The volume per atom, maximum zone-centre phonon frequency without LO shift and minimum optical phonon frequency of crystals of space group P-6m2 that contain vanadium

Calculations with MACE-MPA-0 in MACE 0.3.16 give the volume per atom, maximum zone-centre phonon frequency without LO shift and minimum optical phonon frequency of the 12 crystals of space group P-6m2 that contain vanadium listed below.

| crystal | volume per atom (Å³) | max. phonon at Γ, no LO shift (cm⁻¹) | min. optical phonon at Γ (cm⁻¹) |
|---|---|---|---|
| BaCaV2O6 | 13.61 | 671 | -172 |
| V6CoCu | 12.87 | 200 | -85 |
| Ti7V | 16.82 | 172 | -41 |
| VCo2Pt2Ge | 13.81 | 236 | -26 |
| VMnFe4 | 11.96 | 292 | 39 |
| TaV2MoP4 | 14.15 | 306 | 58 |
| V3Fe3Sn2 | 14.81 | 243 | 75 |
| HfVNi6 | 12.07 | 247 | 107 |
| TaV3C4 | 11.43 | 638 | 111 |
| VCo2MoP4 | 12.61 | 354 | 126 |
| TaVBe2C2 | 8.48 | 787 | 184 |
| VMnC2 | 8.67 | 510 | 197 |

TaVBe2C2 has the highest maximum zone-centre phonon frequency without LO shift in the table, 787 cm⁻¹, and Ti7V has the lowest, at 172 cm⁻¹. In general, the volume per atom is smaller where the maximum zone-centre phonon frequency without LO shift is higher, though not in every case. The tendency does not hold for BaCaV2O6 and VMnFe4. The maximum zone-centre phonon frequency without LO shift of BaCaV2O6 is higher (671 cm⁻¹ against 292 cm⁻¹), but its volume per atom is larger (13.61 Å³ against 11.96 Å³). Averaged over the 3 crystals that contain carbon, the maximum zone-centre phonon frequency without LO shift is 645 cm⁻¹. For the remaining crystals it is 302 cm⁻¹. Read the negative frequencies in this table as imaginary ones. An imaginary phonon frequency signals that the structure is not stable in its present form.